### Crystals of space group R-3m: calculated density of states near the Fermi level, Fermi velocity, volume per atom and formation energy

For 9 crystals of space group R-3m, the table reports density of states near the Fermi level, Fermi velocity, volume per atom and formation energy as obtained from calculations with PBE. These calculations were carried out in SIESTA 5.4.2.

```
crystal  DOS within 0.2 eV of the Fermi level (states/eV per atom)  mean Fermi velocity (×10⁵ m/s)  volume per atom (Å³)  formation energy (eV/atom)
Ti2CN                                                         0.34                             5.9                   9.9                      -1.483
ZrWC2                                                         0.29                             5.9                  11.6                      -0.500
MgZrSb2                                                       0.35                             5.4                  26.3                      -0.406
SrLi2Ga                                                       0.61                             4.0                  24.5                      -0.238
FePd                                                          0.93                             3.6                  13.9                      -0.006
GaBi                                                          0.57                            11.0                  27.4                       0.121
In2TeN                                                        0.40                             6.9                  21.5                       0.214
NiW                                                           1.13                             4.1                  13.9                       0.241
NbAg                                                          0.92                             5.4                  17.9                       0.288
```

- Crystals with a higher formation energy tend to have a higher density of states near the Fermi level.
- The trend does not hold for In2TeN relative to SrLi2Ga. The formation energy is higher for In2TeN (0.214 eV/atom) than for SrLi2Ga (-0.238 eV/atom). The density of states near the Fermi level of In2TeN (0.40 states/eV per atom) is nonetheless lower than that of SrLi2Ga (0.61 states/eV per atom).
- NbAg shows the highest formation energy in the table, with 0.288 eV/atom. Ti2CN lies at the other end, with -1.483 eV/atom.